# Notes on maximum atomic spin moment, defect formation energy and maximum gap near the Fermi level of point defects in crystals that contain yttrium

Below are the maximum atomic spin moment, defect formation energy and maximum gap near the Fermi level for 7 point defects in crystals that contain yttrium. All values are my own calculations, done with r2SCAN in GPAW.

| crystal | crystal structure | defect | max. spin moment of an atom (μB) | defect formation energy (eV) | max. gap near the Fermi level (eV) |
|---|---|---|---|---|---|
| Y2ScAlO6 | R-3 | Y vacancy, cell of 39 atoms | 0.403 | 13.0 | 4.5 |
| LuYCl6 | P-6 | Y interstitial, cell of 25 atoms | 0.437 | 1.9 | 4.2 |
| YClO | P4/nmm | Y vacancy, cell of 23 atoms | 0.389 | 14.2 | 4.2 |
| YTaO4 | I-4m2 | O vacancy (next to 2 Ta), cell of 29 atoms | 0.000 | 6.6 | 3.1 |
| NaYS2 | R-3m | Y vacancy, cell of 27 atoms | 0.235 | 10.7 | 2.6 |
| Y3AlN4 | P-43m | Al vacancy, cell of 31 atoms | 0.082 | 7.0 | 1.8 |
| YSc2In3N6 | Cm | Sc vacancy (site 1 of 2), cell of 23 atoms | 0.197 | 9.5 | 0.8 |

Sorting by maximum atomic spin moment roughly sorts by maximum gap near the Fermi level too, since larger maximum atomic spin moments tend to come with larger maximum gaps near the Fermi level. One pair that does not fit is the Sc vacancy in YSc2In3N6 (maximum atomic spin moment 0.197 μB, maximum gap near the Fermi level 0.8 eV) and the O vacancy in YTaO4 (maximum atomic spin moment 0.000 μB, maximum gap near the Fermi level 3.1 eV). The maximum atomic spin moment of the Sc vacancy in YSc2In3N6 is larger, and still its maximum gap near the Fermi level is smaller. I get the largest maximum gap near the Fermi level for the Y vacancy in Y2ScAlO6, at 4.5 eV, and the smallest maximum gap near the Fermi level for the Sc vacancy in YSc2In3N6, at 0.8 eV. Averaged over the 3 crystals that contain oxygen, the maximum gap near the Fermi level is 3.9 eV. For the rest it is 2.4 eV.

All defects here are neutral. Energies refer to atoms exchanged with the pure elements.